**Exercise: band gap, surface energy and mean nearest-neighbour distance for a set of films that contain tellurium**

The values in the table were not taken from experiment but calculated with PBE in GPAW: they gave the band gap, surface energy and mean nearest-neighbour distance of 12 films that contain tellurium.

```
crystal	crystal structure	film	band gap (eV)	surface energy (J/m²)	mean nearest-neighbour distance (Å)
YTeF(100)	P4/nmm	8.1 Å	1.358	0.30	2.5542
RuTe2(100)	Pnnm	13.4 Å	0.000	1.27	2.5976
ZnTe(10-10)	wurtzite	11.3 Å	1.573	0.22	2.6175
Ga2Te3(010)	Cc	19.3 Å	0.610	0.26	2.6203
CdHg2Te2S(11-20)	P3m1	4.5 Å	1.559	0.09	2.6456
PdTe2(10-10)	CdI2 type	10.6 Å	0.000	0.32	2.6712
Nb3Te4(0001)	P6_3/m	5.5 Å	0.000	0.69	2.7359
CrGeTe2(100)	Pnnm	6.8 Å	0.000	0.30	2.7392
HgTe(10-10)	P3_221	6.9 Å	0.696	0.17	2.7461
CdTe(10-10)	wurtzite	4.0 Å	1.715	0.16	2.7858
Sn3TeSe2(100)	Immm	8.7 Å	0.408	0.14	2.8412
ZrTe(100)	Pnma	11.1 Å	0.000	1.28	2.9111
```

Crystals with a larger band gap mostly had a lower surface energy, though the tendency was not strict. For YTeF(100) compared with Sn3TeSe2(100), the tendency was reversed. The band gap was 1.358 eV against 0.408 eV, while the surface energy was 0.30 J/m² against 0.14 J/m², so YTeF(100) had the larger band gap and still the higher surface energy. Likewise, CdTe(10-10) did not follow the pattern. Its band gap was 1.715 eV, larger than the 1.559 eV of CdHg2Te2S(11-20), while its surface energy was 0.16 J/m² and thus higher than the 0.09 J/m² found for CdHg2Te2S(11-20). Of all entries, ZrTe(100) had the highest surface energy (1.28 J/m²) and CdHg2Te2S(11-20) the lowest surface energy (0.09 J/m²).